## Crystals of three elements: volume per atom, electron mean free path at 300 K and basal-plane phonon-limited resistivity at 300 K

The table lists the volume per atom, electron mean free path at 300 K and basal-plane phonon-limited resistivity at 300 K of 6 crystals of three elements. The values were calculated with r2SCAN in the unnamed plane-wave code.

```
crystal,structure,volume per atom (Å³),electron mean free path at 300 K (nm),basal-plane phonon-limited resistivity at 300 K (μΩ cm)
NbRhIr2,P4/mmm,14.7,17.25,7.9
TiNbN,P3m1,13.0,9.44,39.6
Zr2TiN3,P-3m1,11.2,3.87,22.5
TaCo6Mo,P-6m2,11.4,7.95,20.1
Sc2PSe,R-3m,19.6,9.08,15.3
HfV2C3,P-3m1,10.1,3.02,88.9
```

Of the crystals in the table, Sc2PSe has the largest volume per atom, at 19.6 Å³. HfV2C3 has the smallest, at 10.1 Å³. Crystals with a longer electron mean free path at 300 K mostly have a larger volume per atom as well. NbRhIr2 goes against this tendency when set beside Sc2PSe. Its electron mean free path at 300 K is longer (17.25 nm against 9.08 nm). Its volume per atom is smaller (14.7 Å³ against 19.6 Å³).